Calculated minimum optical phonon frequency and density of crystals of space group Pm-3m

Using MACE with MACE-MPA-0+D3(BJ), minimum optical phonon frequency and density were computed for 7 crystals of space group Pm-3m, and these values make up the table below.

| crystal | min. optical phonon at Γ (cm⁻¹) | density (g/cm³) |
|---|---|---|
| ScIn3N4 | 114.73 | 7.47 |
| Sr3ZnO4 | -220.30 | 5.21 |
| Ti3AlN | 208.32 | 4.52 |
| Ca3ZnO4 | -115.95 | 4.04 |
| Ca3SnO | 119.45 | 3.81 |
| K8SeO3 | -43.43 | 2.39 |
| K8SeS3 | 68.87 | 2.00 |

- Reading down the column, Ti3AlN has the highest minimum optical phonon frequency, 208.32 cm⁻¹, and Sr3ZnO4 the lowest, -220.30 cm⁻¹.
- Plotted against each other, minimum optical phonon frequency and density would show no clear trend in this table.
- Averaged over the 4 crystals that contain oxygen, the minimum optical phonon frequency comes to -65.06 cm⁻¹, compared with 130.64 cm⁻¹ for the rest.

Negative entries in the table of phonon frequencies should be read as imaginary frequencies. Their presence shows that the structure is not stable in the form given.